### Results for films that contain oxygen: ionisation energy, electron affinity and band gap

Listed below are 10 films that contain oxygen with their ionisation energy, electron affinity and band gap, as obtained from HSE06@PBE calculations in GPAW. These calculations were performed on structures that had already been relaxed at the PBEsol level.

| crystal | crystal structure | film | ionisation energy (eV) | electron affinity (eV) | band gap (eV) |
|---|---|---|---|---|---|
| AlInO3(10-10) | P6_3/mmc | 8.5 Å | 7.0 | 3.96 | 3.0 |
| Mg3ZnO4(010) | C2/m | 7.5 Å | 6.0 | 2.93 | 3.0 |
| Li2CdSiO4(100) | C2/m | 14.4 Å | 4.0 | 0.80 | 3.2 |
| GaAuO3(010) | Cc | 18.8 Å | 7.3 | 4.57 | 2.7 |
| GaInO3(10-10) | P6_3/mmc | 8.6 Å | 7.4 | 4.69 | 2.7 |
| SrSnO2(010) | P2_1/m | 4.4 Å | 5.1 | 2.11 | 3.0 |
| Nb2SeCO2(100) | P2_1 | 10.9 Å | 6.8 | 5.23 | 1.6 |
| Mg3Cd2O5(010) | Immm | 8.9 Å | 6.2 | 3.14 | 3.1 |
| Zr3Si3S4O8(001) | – | 8 Å, S at the surface | 6.5 | 4.06 | 2.4 |
| SiGeO4(001) | P2_1 | 14.0 Å | 9.5 | 4.88 | 4.6 |

Crystals with a higher ionisation energy tend to have a larger electron affinity as well. One deviation is found for GaAuO3(010) and Nb2SeCO2(100). The ionisation energy is 7.3 eV for GaAuO3(010) and 6.8 eV for Nb2SeCO2(100), while the electron affinity is 4.57 eV and 5.23 eV, so the electron affinity of GaAuO3(010) is smaller despite its higher ionisation energy.